# Maximum shift of a host atom, defect formation energy and outward shift of the neighbours of point defects in crystals that contain gallium

Listed below are 9 point defects in crystals that contain gallium with their maximum shift of a host atom, defect formation energy and outward shift of the neighbours, as obtained from SevenNet-l3i5 calculations in SevenNet.

| crystal | crystal structure | defect | max. shift of a host atom (Å) | defect formation energy (eV) | mean outward shift of neighbours (Å) |
|---|---|---|---|---|---|
| Ga2In3Sb2As3 | R3m | Sb vacancy (next to 4 In), cell of 29 atoms | 0.70 | 1.141 | -0.50 |
| AlGa4InSb6 | R3 | Sb vacancy (next to 4 Ga), cell of 23 atoms | 0.98 | 2.146 | -0.25 |
| Ga3PO7 | R3m | O vacancy (2-fold site), cell of 32 atoms | 0.43 | 4.266 | -0.24 |
| Al2GaSb3 | P3m1 | Ga vacancy, cell of 23 atoms | 0.23 | 1.142 | -0.22 |
| Ga3In5N8 | P-4 | Ga-on-In antisite (site 1 of 4), cell of 32 atoms | 0.16 | -1.012 | -0.16 |
| MgAlGaO4 | Imma | O vacancy (next to 1 Al, 2 Ga and 1 Mg), cell of 27 atoms | 0.30 | 6.053 | -0.13 |
| Al3Ga5As8 | P3m1 | As-on-Ga antisite (site 2 of 5), cell of 48 atoms | 0.06 | 1.090 | 0.05 |
| Ga2AsP | F-43m | P-on-Ga antisite (next to 4 P), cell of 32 atoms | 0.07 | 2.247 | 0.07 |
| Al2GaInN4 | Cm | N-on-Ga antisite, cell of 32 atoms | 0.30 | 5.968 | 0.13 |

Of all entries, the N-on-Ga antisite in Al2GaInN4 has the largest outward shift of the neighbours, at 0.13 Å, and the Sb vacancy in Ga2In3Sb2As3 the smallest, at -0.50 Å. For most crystals in the table, a larger maximum shift of a host atom is accompanied by a smaller outward shift of the neighbours. An exception to this tendency is the N-on-Ga antisite in Al2GaInN4: its maximum shift of a host atom is larger than that of the Ga-on-In antisite in Ga3In5N8 (0.30 Å against 0.16 Å), yet its outward shift of the neighbours is larger (0.13 Å against -0.16 Å). Of the crystals listed, 3 contain antimony. Their mean outward shift of the neighbours is -0.32 Å, against -0.05 Å for the remaining entries. Neutral defects are considered, with energies referenced to the pure elements for the atoms exchanged.